## Films that contain tantalum compared by surface energy and band gap

The table lists surface energy and band gap for 7 films that contain tantalum. All values were calculated with PBEsol in VASP.

\begin{tabular}{lrrrr}
\hline
crystal & crystal structure & film & surface energy (J/m²) & band gap (eV) \\
\hline
LaTaO4(110) & Cmc2\_1 & 7.6 Å & 0.980 & 3.90 \\
LiLa2TaO6(010) & P2\_1/c & 11.5 Å & 1.094 & 3.49 \\
TaNO(100) & P2\_1/c & 4.9 Å & 1.252 & 1.09 \\
Ta2O5(001) & C2/c & 8.1 Å & 1.632 & 2.93 \\
TiTaAl4(010) & Amm2 & 5.9 Å & 1.975 & 0.00 \\
TaW2Mo(001) & C2/c & 4.5 Å & 3.207 & 0.00 \\
TaVN2(11-20) & P-6m2 & 7.1 Å & 3.280 & 0.00 \\
\hline
\end{tabular}

Band gap and surface energy tend to move in opposite directions. Where the band gap is larger, the surface energy is mostly lower. Ta2O5(001) goes against this. Its band gap is larger than that of TaNO(100), 2.93 eV against 1.09 eV. Yet its surface energy is higher: 1.632 J/m² against 1.252 J/m². Of the crystals listed, 4 contain oxygen. On average their band gap is 2.85 eV, against 0.00 eV for the rest.